**Maximum gap near the Fermi level and maximum atomic spin moment of point defects in crystals that contain nitrogen**

Calculations with PBE, run in Quantum ESPRESSO, provide the maximum gap near the Fermi level and maximum atomic spin moment of the 7 point defects in crystals that contain nitrogen in the table below.

```
crystal    crystal structure                                      defect  max. gap near the Fermi level (eV)  max. spin moment of an atom (μB)
Ge2SiN4                I-42d                Ge vacancy, cell of 27 atoms                                 1.5                              0.45
ScAlN2                  P3m1                  Ge-doped, cell of 36 atoms                                 1.2                              0.18
Al2GaInN4                 Cm  Ga vacancy (site 1 of 2), cell of 31 atoms                                 0.6                              0.49
Al5GaN6                   Cm   N vacancy (site 3 of 6), cell of 35 atoms                                 2.5                              0.03
Li4IN                   R-3m                                      25% Ni                                 0.8                              0.72
Ge3N4                 P6_3/m                   V-doped, cell of 28 atoms                                 1.3                              0.70
SiGe5N8                  I-4                                      20% Ga                                 1.8                              0.12
```

The maximum atomic spin moment ranges from 0.03 μB for the N vacancy in Al5GaN6 to 0.72 μB for Li4IN with 25% Ni. In most cases, a crystal with a larger maximum gap near the Fermi level shows a smaller maximum atomic spin moment. The Ge vacancy in Ge2SiN4 runs against this tendency: its maximum gap near the Fermi level is larger than that of Ge-doped ScAlN2 (1.5 eV against 1.2 eV), yet its maximum atomic spin moment is larger (0.45 μB against 0.18 μB). If we average over the 3 crystals that contain aluminium, we obtain a maximum atomic spin moment of 0.23 μB. The remaining crystals give 0.50 μB.